Table of ionisation energy, band gap and electron affinity for films that contain oxygen

This exercise uses 10 films that contain oxygen. Their ionisation energy, band gap and electron affinity come from calculations with PBE+U in SIESTA 5.4.2. The structures used here come from an earlier relaxation with PBEsol.

| crystal | crystal structure | film | ionisation energy (eV) | band gap (eV) | electron affinity (eV) |
|---|---|---|---|---|---|
| TiO2(110) | rutile | 6.5 Å | 7.323 | 2.785 | 4.54 |
| VTlO3(010) | Pbcm | 21.9 Å | 6.675 | 2.849 | 3.83 |
| V2O5(010) | Pmmn | 17.3 Å | 6.341 | 1.356 | 4.98 |
| AlCoO3(11-20) | R-3 | 7.2 Å | 6.252 | 0.698 | 5.55 |
| Sr2HfTiO6(100) | I4/m | 11.2 Å | 5.974 | 3.277 | 2.70 |
| ZrTiO4(100) | C2/m | 15.2 Å | 5.568 | 2.167 | 3.40 |
| Sr2ZrTiO6(100) | I4/m | 5.6 Å | 5.045 | 3.903 | 1.14 |
| Cs2NiO2(110) | I4/mmm | 6.2 Å | 3.485 | 2.748 | 0.74 |
| NaCoO2(11-20) | R-3m | 7.2 Å | 3.462 | 0.730 | 2.73 |
| Ca3MnO4(010) | C2/m | 6.6 Å | 2.108 | 1.264 | 0.84 |

As a rule, the ionisation energy is higher in the crystals whose electron affinity is larger. The rule is not strict. Not every pair follows the trend. Take AlCoO3(11-20) and TiO2(110), with an electron affinity of 5.55 eV and 4.54 eV. The ionisation energy values are 6.252 eV and 7.323 eV. So the ionisation energy of AlCoO3(11-20) is lower, against the trend. Compare NaCoO2(11-20) and Sr2ZrTiO6(100) as well. The electron affinity is 2.73 eV for NaCoO2(11-20) and 1.14 eV for Sr2ZrTiO6(100). The larger electron affinity thus belongs to NaCoO2(11-20). Even so, the ionisation energy of NaCoO2(11-20) (3.462 eV) is lower than that of Sr2ZrTiO6(100) (5.045 eV). Sr2HfTiO6(100) and NaCoO2(11-20) have nearly the same electron affinity, 2.70 eV and 2.73 eV. Their ionisation energy differs clearly: 5.974 eV against 3.462 eV.